The band gaps of 11 crystals that contain oxygen were obtained from r2SCAN calculations performed with GPAW and are collected in the table. The mean atomic mass is not a result of the calculations but follows directly from the chemical formula.

```
crystal     structure  mean atomic mass (u)  band gap (eV)
SiGeO4         P6_3mc                    27           5.15
TiSnO4          F-43m                    38           4.65
ZrHf2GeO8        Pmm2                    54           4.43
Ba3CaNb2O9   P6_3/mmc                    52           3.69
HfSnO4         I4_1md                    60           3.06
Hf2SnPb3O9     P4/mmm                    83           2.97
V2CdO6           C2/m                    34           2.89
PbZrO3           I4/m                    69           2.74
BaCaTi2O6        Amm2                    37           2.49
Ag2CO3       P6_3/mmc                    46           1.09
MgIn2O4        I4/mmm                    45           0.00
```

The extremes of the band gap are given by SiGeO4 with 5.15 eV at the upper end and by MgIn2O4 with 0.00 eV at the lower end. The mean atomic mass and the band gap appear to be unrelated within this set.